**Calculated values of effective hole mass and effective electron mass for crystals that contain strontium**

This table holds calculated values, not measured ones: the effective hole mass and effective electron mass of 14 crystals that contain strontium, obtained with PBE in VASP. These calculations cannot tell us whether every one of these crystals can actually be made. Some are known only on paper.

```
crystal	structure	hole mass (mₑ)	electron mass (mₑ)
SrLuGaO4	I4mm	1.496	0.334
SrAlGaTe4	I222	0.292	0.251
SrCdTeO	Cmcm	0.164	0.094
SrSn2PbO6	Pmn2_1	1.641	0.725
Sr2ZrHfO6	Fm-3m	1.278	0.503
K2SrSnCl6	P4/mmm	0.221	0.289
Ba2Sr2TeSe3	P4mm	0.430	0.416
BaSrZrSnO6	Pmm2	1.168	0.401
SrZrAl2O6	P-3m1	1.473	1.898
BaSrMg4As4	P-3m1	0.247	0.475
SrMgC2O6	Pmc2_1	2.520	1.479
Sr2SeO	R-3m	0.532	0.456
Sr2SO	R-3m	0.637	0.469
SrSc2ZrO6	R32	0.878	0.702
```

A larger effective hole mass usually goes with a larger effective electron mass here. Compare SrLuGaO4 with BaSrMg4As4. Although SrLuGaO4 has the larger effective hole mass, 1.496 mₑ against 0.247 mₑ, its effective electron mass of 0.334 mₑ is smaller than that of BaSrMg4As4, 0.475 mₑ. I find the largest effective electron mass for SrZrAl2O6, 1.898 mₑ, and the smallest for SrCdTeO, 0.094 mₑ. The effective hole mass of SrLuGaO4 (1.496 mₑ) is close to that of SrZrAl2O6 (1.473 mₑ). Their effective electron masses, however, differ clearly, at 0.334 mₑ and 1.898 mₑ. The 3 crystals that contain tellurium have a mean effective electron mass of 0.254 mₑ, the others one of 0.703 mₑ.